**The Young's modulus, longitudinal speed of sound and formation energy of crystals of space group P3m1**

The table lists the Young's modulus, longitudinal speed of sound and formation energy of 14 crystals of space group P3m1, all calculated with SevenNet-l3i5 in SevenNet.

| crystal | Young's modulus (GPa) | longitudinal speed of sound (km/s) | formation energy (eV/atom) |
|---|---|---|---|
| LuYO3 | 98.07 | 4.970 | −3.54 |
| Y2Sc3AlN6 | 263.50 | 8.133 | −1.66 |
| HfTiCN | 319.67 | 6.650 | −1.23 |
| Hf3Nb3Al2C4 | 216.19 | 5.716 | −0.71 |
| TiTa3Al2C2 | 189.40 | 5.237 | −0.64 |
| Al3SbAs2 | 69.12 | 4.986 | −0.36 |
| VWC | 240.89 | 5.757 | −0.27 |
| Ga3SbAs2 | 65.78 | 4.077 | −0.26 |
| In3SbAs2 | 45.69 | 3.523 | −0.18 |
| In2SbP | 48.65 | 3.673 | −0.13 |
| AgAuSn2 | 34.76 | 2.896 | −0.10 |
| CrMoC | 205.58 | 6.925 | −0.07 |
| GaB2SbP2 | 136.59 | 5.902 | 0.04 |
| CoNiCuIr | 161.47 | 4.698 | 0.06 |

Of all entries, Y2Sc3AlN6 shows the highest longitudinal speed of sound and AgAuSn2 the lowest longitudinal speed of sound. Crystals with a higher longitudinal speed of sound mostly have a higher Young's modulus as well. Compare Al3SbAs2 with CoNiCuIr: a higher longitudinal speed of sound for Al3SbAs2 (4.986 km/s against 4.698 km/s) comes with a lower Young's modulus (69.12 GPa against 161.47 GPa).